## Table of distance to the site's neighbours and change in volume per atom for point defects in crystals that contain molybdenum

This table collects calculated distance to the site's neighbours and change in volume per atom for 10 point defects in crystals that contain molybdenum, obtained with SevenNet-0 in SevenNet 0.13.0.

| crystal | crystal structure | defect | mean distance to neighbours (Å) | change in volume (%) |
|---|---|---|---|---|
| GaMo4S8 | F-43m | Ru-doped, cell of 26 atoms | 2.5629 | −0.8 |
| HfMoN2 | P-6m2 | 12.5% V | 2.1197 | 0.3 |
| Ti2WMoSi4 | Pmm2 | 12.5% Sb | 2.9386 | 4.2 |
| Ti3Al2Mo3C4 | P3m1 | W-doped, cell of 48 atoms | 2.0894 | −0.1 |
| WMoSi3Ge | Cm | 16.7% As | 2.6893 | 0.0 |
| Co3Mo | P6_3/mmc | W-doped, cell of 24 atoms | 2.5550 | 0.0 |
| W2MoSi6 | Immm | 5.56% Ge | 2.6563 | 0.7 |
| CrW2MoC4 | Pmm2 | 25% Re | 2.1489 | −0.6 |
| WMo | Pmmm | 12.5% Zr | 2.8238 | 1.9 |
| Nb2W2Mo | I4/mmm | 10% Hf | 2.8833 | 0.8 |

- Of all entries, Ti2WMoSi4 with 12.5% Sb has the largest change in volume per atom (4.2 %) and Ru-doped GaMo4S8 the smallest change in volume per atom (−0.8 %).
- A larger distance to the site's neighbours mostly goes with a larger change in volume per atom in this table.
- Ru-doped GaMo4S8 and HfMoN2 with 12.5% V are one exception to this tendency: Ru-doped GaMo4S8 has the larger distance to the site's neighbours (2.5629 Å against 2.1197 Å), yet its change in volume per atom is smaller (−0.8 % against 0.3 %).
- For the 3 crystals that contain silicon, the mean change in volume per atom is 1.6 %, against 0.2 % for the rest.